### Table of volume per atom, bulk modulus and density of states near the Fermi level for crystals of three elements

We calculated the volume per atom, bulk modulus and density of states near the Fermi level of 9 crystals of three elements with LDA, using SIESTA. The results are listed below.

```
crystal            volume per atom (Å³)  bulk modulus (GPa)  DOS within 0.2 eV of the Fermi level (states/eV per atom)
ZrTeSe (P3m1)                    26.289                  37                                                      0.242
CdCu3S4 (P3m1)                   18.055                  95                                                      0.627
InAgO (P4/mmm)                   16.377                  98                                                      0.272
ZrZnAg2 (Heusler)                16.511                 148                                                      0.335
CoPtGe2 (P2_1)                   14.111                 151                                                      0.508
CdCuO2 (P-4m2)                   11.284                 152                                                      0.232
HfAlPd2 (Heusler)                15.620                 186                                                      0.577
Ga2RhRu (Heusler)                13.147                 230                                                      0.273
WMoN2 (P6_3/mmc)                  9.791                 418                                                      0.356
```

WMoN2 has the highest bulk modulus in the table, 418 GPa, and ZrTeSe has the lowest bulk modulus, 37 GPa. There is a tendency for the bulk modulus to be lower when the volume per atom is larger. ZrZnAg2 and InAgO run counter to this tendency. The volume per atom of ZrZnAg2 (16.511 Å³) exceeds that of InAgO (16.377 Å³), whereas the bulk modulus of ZrZnAg2 (148 GPa) is higher than that of InAgO (98 GPa).